**Point defects in crystals that contain phosphorus: outward shift of the neighbours and maximum shift of a host atom**

We calculated the outward shift of the neighbours and maximum shift of a host atom of 11 point defects in crystals that contain phosphorus with MACE-MPA-0+D3(BJ), using MACE. The results are collected in the table.

| crystal | crystal structure | defect | mean outward shift of neighbours (Å) | max. shift of a host atom (Å) |
|---|---|---|---|---|
| AlIn6P7 | I-4m2 | P vacancy (site 3 of 4), cell of 27 atoms | -0.2 | 0.49 |
| Al7As6P | R3m | Al-on-As antisite (site 4 of 6), cell of 56 atoms | 0.1 | 0.13 |
| AlGa2SbP2 | Imm2 | P vacancy (next to 4 Ga), −2.25% biaxial strain in the (001) plane, cell of 29 atoms | -0.5 | 0.71 |
| Al2InAs2P | Imm2 | Al-on-In antisite, cell of 30 atoms | -0.1 | 0.15 |
| BPO4 | I-4 | B vacancy, cell of 47 atoms | 0.0 | 0.15 |
| InP | wurtzite | P vacancy, cell of 35 atoms | -0.4 | 0.45 |
| BP | – | B-on-P antisite, sheet, cell of 32 atoms | -0.1 | 0.14 |
| GaPO4 | I-4 | P vacancy, cell of 29 atoms | -0.3 | 0.82 |
| AlInSbP | Pmm2 | P-on-In antisite, cell of 32 atoms | -0.2 | 0.21 |
| GaIn3P4 | Cm | In vacancy (site 2 of 3), cell of 31 atoms | -0.3 | 0.33 |
| Ga4In2As5P | Pmm2 | In vacancy (next to 2 As and 2 P), cell of 23 atoms | -0.3 | 0.42 |

Crystals with a larger maximum shift of a host atom mostly had a smaller outward shift of the neighbours, though not in every case. The trend did not hold for the P vacancy in AlIn6P7 and the In vacancy in GaIn3P4: the P vacancy in AlIn6P7 had the larger maximum shift of a host atom (0.49 Å, against 0.33 Å for the In vacancy in GaIn3P4), but its outward shift of the neighbours, -0.2 Å, was larger than that of the In vacancy in GaIn3P4, -0.3 Å. Of the crystals in the table, the Al-on-As antisite in Al7As6P had the largest outward shift of the neighbours (0.1 Å) and the P vacancy in AlGa2SbP2 the smallest outward shift of the neighbours (-0.5 Å).